# Crystals of space group P-6m2 that contain silicon: net spin moment per atom and formation energy

Here we have calculated the net spin moment per atom and formation energy for 9 crystals of space group P-6m2 that contain silicon, using PBEsol as the method and Quantum ESPRESSO as the program, and collected the results in a table. The mean atomic mass is listed only for comparison, since it can be found from the formula without any calculation.

| crystal | net moment per atom (μB) | formation energy (eV/atom) | mean atomic mass (u) |
|---|---|---|---|
| Sc2CoSiAs4 | 0.182 | -0.07 | 60 |
| Co3Si2 | 0.267 | -0.38 | 47 |
| Sc2MnSiN4 | 0.526 | -0.90 | 29 |
| Co5Ni2SiGe3 | 0.200 | -0.25 | 60 |
| Fe2SiSn | 0.655 | -0.12 | 65 |
| Mn2CoNiSi2 | 0.759 | -0.49 | 47 |
| Sc2CoSiN4 | 0.156 | -0.84 | 29 |
| ZrCo6Pt4Si2 | 0.680 | -0.28 | 99 |
| Mn2SiSn | 0.908 | -0.09 | 64 |

If we sort the table by formation energy, Sc2CoSiAs4 comes out on top with -0.07 eV/atom, and Sc2MnSiN4 sits at the bottom with -0.90 eV/atom. There is a clear trend between the mean atomic mass and the formation energy. On the whole, the crystals with a higher mean atomic mass also show a higher formation energy. We should not expect the rule to hold for every pair. For ZrCo6Pt4Si2 and Sc2CoSiAs4, the mean atomic mass values are 99 u and 60 u, so ZrCo6Pt4Si2 has the higher one, but the formation energy values are -0.28 eV/atom and -0.07 eV/atom, and the formation energy of ZrCo6Pt4Si2 is lower. It can also help to split the table into groups. The 3 crystals that contain scandium have a mean formation energy of -0.60 eV/atom, while the rest have a mean of -0.27 eV/atom.